The table lists the formation energy and density of states near the Fermi level of 15 crystals of space group P-6m2, calculated with PBE in VASP 6.6.1.

```
crystal     formation energy (eV/atom)  DOS within 0.2 eV of the Fermi level (states/eV per atom)
GaCu6Bi                         0.0927                                                       0.31
Cd3BiAs2P                       0.0670                                                       0.22
GaTl6Sb                         0.0458                                                       0.46
InNi4Ge                        −0.1216                                                       0.62
Li6TeC                         −0.1311                                                       0.10
V4ZnPbC2                       −0.2631                                                       0.78
Hf2W3N5                        −0.6345                                                       0.43
Ti4InSbC2                      −0.7123                                                       0.44
Nb4VC2N3                       −0.7790                                                       0.51
Ti2BrN                         −0.8067                                                       0.64
Y2Mn2N3Cl3                     −0.9112                                                       0.19
ScV2N2Cl                       −1.0557                                                       0.75
Na2GeSnO4                      −1.2782                                                       0.04
BaNa2SnO4                      −1.7003                                                       0.10
La2ScFeO6                      −2.8944                                                       0.28
```

Sorting by density of states near the Fermi level does not bring the formation energy into any clear order. The mean density of states near the Fermi level is 0.68 states/eV per atom over the 3 crystals that contain vanadium and 0.32 states/eV per atom over the remainder. V4ZnPbC2 has the highest density of states near the Fermi level (0.78 states/eV per atom), while Na2GeSnO4 has the lowest density of states near the Fermi level (0.04 states/eV per atom).